**The mean nearest-neighbour distance and surface energy of films that contain titanium**

Using SevenNet-0 in SevenNet 0.13.0, the mean nearest-neighbour distance and surface energy were calculated for 15 films that contain titanium, and these values make up the table below.

```
crystal          crystal structure    film  mean nearest-neighbour distance (Å)  surface energy (J/m²)
TiMo3N2(100)                  Imm2   8.5 Å                                 2.04                  1.679
ZrHfTiN3(010)                 Imm2   6.7 Å                                 2.17                  1.385
TiNbRu2(110)                P4/mmm   6.6 Å                                 2.57                  1.537
TiNiSi(001)                   Pnma   7.0 Å                                 2.39                  2.086
TiSi2(010)                    Fddd  10.3 Å                                 2.54                  1.425
TiN(001)                 rock salt   8.5 Å                                 2.08                  1.409
TiSi(001)                     Pnma  10.0 Å                                 2.47                  1.970
TiHgN2(11-20)                 P3m1   6.9 Å                                 1.90                  0.574
TiNb(100)                     Cmmm   9.8 Å                                 2.76                  2.190
ZrTi2N3(10-10)               P-3m1  10.7 Å                                 2.06                  2.143
HfTiN2(001)                   Pmmn   6.2 Å                                 2.10                  2.465
ZrTiSi2(010)                Pmc2_1  15.3 Å                                 2.53                  2.035
TiRhAs(110)           half-Heusler  10.3 Å                                 2.46                  1.067
TiTa4WC6(010)                 C2/m   4.7 Å                                 2.17                  3.015
ZrHf3Ti2N6(100)               C2/m   4.7 Å                                 2.14                  2.527
```

The surface energy does not follow the mean nearest-neighbour distance in any obvious pattern across this set of crystals.